# Data set: bulk modulus and density of crystals that contain hafnium

The data set covers 13 crystals that contain hafnium. For each of them the bulk modulus and density were calculated in MACE with MACE-MPA-0, and the results are listed in the table.

```
crystal               bulk modulus (GPa)  density (g/cm³)
MgHfO3 (R-3)                      143.27            7.053
HfTi2MoN4 (P4/mmm)                254.03            8.480
ScHfAlGa (Imma)                    92.26            7.130
Hf3Ti2C5 (Immm)                   252.55            9.784
Ba3HfPb2O9 (P4/mmm)               117.71            8.010
HfVAlC (P3m1)                     147.72            7.746
HfCr3N4 (Cmmm)                    208.68            8.510
HfTiSi6O16 (C2)                    18.34            2.655
Hf2TiNbS8 (Cmm2)                   83.62            4.881
HfSi2Ge4SnO16 (C2/m)              214.72            6.250
HfTiNb2O8 (Pmmm)                  207.73            6.191
Hf3Ta5C5 (Cm)                     225.93           13.936
Zr2Hf3N5 (I4/mmm)                 267.35           11.000
```

The bulk modulus is highest for Zr2Hf3N5, with 267.35 GPa, and lowest for HfTiSi6O16, with 18.34 GPa. The densities and bulk moduli in the table broadly rise together, so that a crystal with a higher density usually also has a higher bulk modulus. An example that runs the other way is Ba3HfPb2O9, whose density of 8.010 g/cm³ is higher than the 6.250 g/cm³ of HfSi2Ge4SnO16, while its bulk modulus, 117.71 GPa, is lower than the 214.72 GPa found for HfSi2Ge4SnO16. For the 3 crystals that contain nitrogen, the mean bulk modulus comes to 243.35 GPa, against 150.38 GPa for the other entries.